**Computed density of states near the Fermi level and volume per atom for crystals that contain thorium**

This memo covers 8 crystals that contain thorium. Their density of states near the Fermi level and volume per atom come from r2SCAN+SOC calculations run in the unnamed plane-wave code and are given in the table that follows.

| crystal | structure | DOS within 0.2 eV of the Fermi level (states/eV per atom) | volume per atom (Å³) |
|---|---|---|---|
| ThCu2Pb2 | P4/nmm | 0.29 | 22.1 |
| ThPt2Ge2 | P4/nmm | 0.36 | 19.0 |
| ThP2 | P4/nmm | 0.40 | 22.1 |
| Th2Ge | I4/mcm | 0.64 | 27.9 |
| Th2Si | I4/mcm | 0.66 | 27.2 |
| Th2Sn | I4/mcm | 0.70 | 31.3 |
| Th2Ga | I4/mcm | 0.88 | 27.7 |
| Th2Al | I4/mcm | 0.91 | 28.2 |

Sorting by volume per atom and by density of states near the Fermi level gives broadly similar orders, since crystals with a larger volume per atom tend to have a higher density of states near the Fermi level. A counterexample: ThCu2Pb2 (volume per atom 22.1 Å³, density of states near the Fermi level 0.29 states/eV per atom) and ThPt2Ge2 (volume per atom 19.0 Å³, density of states near the Fermi level 0.36 states/eV per atom). The volume per atom of ThCu2Pb2 is larger, yet its density of states near the Fermi level is lower.